# Calculated density and mean nearest-neighbour distance for crystals of space group P4/mmm

The table lists density and mean nearest-neighbour distance for 6 crystals of space group P4/mmm, calculated with revTPSS in VASP 6.6.1. The mean atomic mass column comes from the formula, not from the calculations.

| crystal | mean atomic mass (u) | density (g/cm³) | mean nearest-neighbour distance (Å) |
|---|---|---|---|
| PbSnS2 | 97.51 | 6.348 | 2.942 |
| Ge2SeS | 64.07 | 5.179 | 2.739 |
| Ba2ZrTiO6 | 50.97 | 6.080 | 2.187 |
| Sr2ZrTiO6 | 41.03 | 5.114 | 2.152 |
| Ca2ZrTiO6 | 31.52 | 4.047 | 2.124 |
| Mg2ZrTiO6 | 28.37 | 3.736 | 2.088 |

- Of all entries, PbSnS2 has the largest mean nearest-neighbour distance, 2.942 Å, and Mg2ZrTiO6 the smallest mean nearest-neighbour distance, 2.088 Å.
- The ranking by mean atomic mass matches the ranking by mean nearest-neighbour distance entry for entry.
- Series with one element going down its group: Mg2ZrTiO6 2.088 Å, Ca2ZrTiO6 2.124 Å, Sr2ZrTiO6 2.152 Å, Ba2ZrTiO6 2.187 Å. Mean nearest-neighbour distance rises at each step.